Computed maximum atomic spin moment and gap between filled and empty levels of point defects in crystals that contain sodium

Below are the maximum atomic spin moment and gap between filled and empty levels of 7 point defects in crystals that contain sodium. All values were calculated with PBEsol using Quantum ESPRESSO. Relaxation of the structures had been done with PBE in advance.

```json
[
  {"crystal": "NaBiBr2F2", "crystal structure": "P4mm", "defect": "Br-on-Na antisite, +2% biaxial strain in the (001) plane, cell of 24 atoms", "max. spin moment of an atom (μB)": 0.9, "gap between filled and empty levels (eV)": 0.39},
  {"crystal": "NaYF4", "crystal structure": "R-3m", "defect": "25% O", "max. spin moment of an atom (μB)": 0.8, "gap between filled and empty levels (eV)": 0.23},
  {"crystal": "NaNbO3", "crystal structure": "R3c", "defect": "16.7% N", "max. spin moment of an atom (μB)": 0.6, "gap between filled and empty levels (eV)": 0.00},
  {"crystal": "Na2TaNbO6", "crystal structure": "R-3", "defect": "Na-on-Nb antisite, cell of 40 atoms", "max. spin moment of an atom (μB)": 0.4, "gap between filled and empty levels (eV)": 0.00},
  {"crystal": "Na3BN2", "crystal structure": "P2_1/c", "defect": "Hg-doped, cell of 24 atoms", "max. spin moment of an atom (μB)": 0.4, "gap between filled and empty levels (eV)": 0.04},
  {"crystal": "Na5ReO6", "crystal structure": "C2/m", "defect": "Na vacancy (site 3 of 3), cell of 35 atoms", "max. spin moment of an atom (μB)": 0.2, "gap between filled and empty levels (eV)": 0.00},
  {"crystal": "NaH", "crystal structure": "I4/mmm", "defect": "H interstitial, +1% biaxial strain in the (001) plane, cell of 33 atoms", "max. spin moment of an atom (μB)": 0.0, "gap between filled and empty levels (eV)": 0.56}
]
```

A mean gap between filled and empty levels of 0.00 eV is found for the 3 crystals that contain oxygen, against 0.30 eV for the others. Maximum atomic spin moment shows no clear dependence on gap between filled and empty levels here.